### Calculated change in volume per atom and distance to the site's neighbours for point defects in crystals that contain tellurium

All 17 point defects in crystals that contain tellurium in the table were calculated in MACE with MACE-MPA-0+D3(BJ), and the change in volume per atom and distance to the site's neighbours given are the resulting values.

```
crystal      crystal structure                                                                defect  change in volume (%)  mean distance to neighbours (Å)
Cd2HgTe3                 I-4m2                                             P-doped, cell of 30 atoms                -2.406                           2.4977
MgTe                  wurtzite                                                              12.5% Ga                -2.226                           2.7429
Cd5TeSeS3                  R3m                                            As-doped, cell of 40 atoms                -0.914                           2.5734
PbBi2Sb2Te7               P3m1                                            Mg-doped, cell of 36 atoms                -0.850                           2.9934
Zn3HgTe2S2                  Cm                                                              12.5% Br                -0.683                           2.7327
GaAgTe2                  I-42d                                            Zn-doped, cell of 32 atoms                -0.631                           2.6802
Al2Ga6TeSe7               P3m1                                                              16.7% Si                -0.522                           2.4005
Bi2Te2Se                  R-3m                        25% Sb, −1% biaxial strain in the (0001) plane                -0.381                           3.1279
ZnTe               zinc blende                                            Mo-doped, cell of 32 atoms                -0.320                           2.6846
Hg2TeS                   P-4m2    P-doped, −0.5% biaxial strain in the (001) plane, cell of 32 atoms                -0.256                           2.4578
Sb2TeSe                   P3m1                                            Cl-doped, cell of 36 atoms                -0.213                           2.9637
Bi2Te3                    R-3m                                                              12.5% Pb                -0.211                           3.2033
GaIn3Te2Se2               P3m1                                            Cd-doped, cell of 32 atoms                -0.173                           2.8173
ScAsTeSe2                  R3m                                            Bi-doped, cell of 35 atoms                 0.200                           2.8010
GaInTeSe                   R3m  Br-doped, −2.4% biaxial strain in the (0001) plane, cell of 28 atoms                 0.363                           2.8106
WMoTeS3                   P3m1                                                              16.7% Cl                 2.561                           2.5436
Be4TeO7                  F-43m                                             P-doped, cell of 48 atoms                 3.731                           1.9256
```

Across these crystals, the distance to the site's neighbours and the change in volume per atom do not appear to be related in any obvious way. In this set, P-doped Cd2HgTe3 has the smallest change in volume per atom, at -2.406 %, and P-doped Be4TeO7 the largest change in volume per atom, at 3.731 %.